## Calculated minimum optical phonon frequency, volume per atom and minimum direct gap for crystals of three elements

This table reports the minimum optical phonon frequency, volume per atom and minimum direct gap of 10 crystals of three elements, calculated with optB86b-vdW using VASP. The column of mean atomic masses is derived from the formulas rather than computed.

```
crystal	structure	min. optical phonon at Γ (cm⁻¹)	volume per atom (Å³)	mean atomic mass (u)	minimum direct gap (eV)
GaInS2	P-6m2	26	24.101	62.2	1.00
HfNiSi	half-Heusler	241	15.885	88.4	1.10
ZrHfO4	P-4m2	90	11.136	55.6	4.35
SiSn3C4	P-43m	137	14.657	54.0	1.69
TiSnS4	P-3m1	27	21.035	49.1	0.56
SrCaO4	I422	170	12.634	31.9	3.00
HgGeS	P3m1	25	25.467	101.8	1.45
ZrHfSe4	P-4m2	-44	23.670	97.6	0.34
Pb4TeSe3	Pm-3m	14	30.545	149.2	0.20
NaHF2	R-3m	159	11.878	15.5	7.18
```

In most cases, a higher minimum optical phonon frequency goes together with a smaller volume per atom. One deviation concerns HfNiSi and ZrHfO4, where the minimum optical phonon frequency is higher for HfNiSi (241 cm⁻¹, compared with 90 cm⁻¹ for ZrHfO4) but the volume per atom of HfNiSi (15.885 Å³) is larger than that of ZrHfO4 (11.136 Å³). The tendency is also broken by HgGeS and ZrHfSe4, since HgGeS, despite its higher minimum optical phonon frequency (25 cm⁻¹, compared with -44 cm⁻¹ for ZrHfSe4), has a volume per atom of 25.467 Å³, which is larger than the 23.670 Å³ of ZrHfSe4. Across the table, the minimum optical phonon frequency ranges from -44 cm⁻¹ for ZrHfSe4 to 241 cm⁻¹ for HfNiSi. By convention, the phonon frequencies below report imaginary modes as negative numbers, and these mark the structure as unstable in this form.